## Change in volume per atom and distance to the site's neighbours of point defects in crystals that contain tellurium

The table lists change in volume per atom and distance to the site's neighbours for 20 point defects in crystals that contain tellurium. All values are calculated with PET-OMat-S+D3(BJ) in UPET.

| crystal | crystal structure | defect | change in volume (%) | mean distance to neighbours (Å) |
|---|---|---|---|---|
| WMoTeS3 | P3m1 | N-doped, cell of 24 atoms | -1.553 | 2.05 |
| Ga4TeSeS2 | P3m1 | Si-doped, cell of 32 atoms | 0.270 | 2.27 |
| Zn5CdTeSe5 | Cm | 20% Cu | -2.387 | 2.41 |
| W4Te2Se3S3 | P3m1 | Cl-doped, cell of 36 atoms | -0.675 | 2.45 |
| Zn2CdTe3 | P3m1 | 8.33% As | -2.058 | 2.46 |
| W4Te2SeS5 | Cm | 12.5% Ta | 0.138 | 2.47 |
| Al2TeSe | P3m1 | Ge-doped, cell of 32 atoms | -0.063 | 2.55 |
| GaInTeSe | P-6m2 | 12.5% Si | -0.593 | 2.56 |
| MoTeSe | P-6m2 | As-doped, cell of 24 atoms | -0.714 | 2.57 |
| Te | P3_121 | 11.1% P | -8.310 | 2.60 |
| YSiTe3 | P-31m | Cl-doped, cell of 30 atoms | -0.566 | 2.67 |
| Sb2Te2Se | R-3m | 7.14% P, +2% biaxial strain in the (0001) plane | -0.911 | 2.67 |
| ZnTe | wurtzite | 5.56% Ga, +1% biaxial strain in the (0001) plane | 0.082 | 2.70 |
| InCuTe2 | I-42d | 12.5% Bi | 0.501 | 2.75 |
| W3MoTe4Se4 | Cm | 25% Sb | -1.217 | 2.77 |
| ZnCdTe2 | P3m1 | 11.1% In | 0.384 | 2.81 |
| BiSbTeSe2 | Cm | Cl-doped, cell of 30 atoms | 0.460 | 2.92 |
| BiSbTe2Se | Cm | Mg-doped, cell of 30 atoms | -2.028 | 2.94 |
| In2Te5 | Cmc2_1 | 25% Sn | -1.139 | 3.02 |
| Sb2Te3 | R-3m | Bi-doped, cell of 35 atoms | -0.844 | 3.05 |

Here, knowing change in volume per atom says little about distance to the site's neighbours. The largest change in volume per atom belongs to InCuTe2 with 12.5% Bi at 0.501 %, the smallest change in volume per atom to Te with 11.1% P at -8.310 %.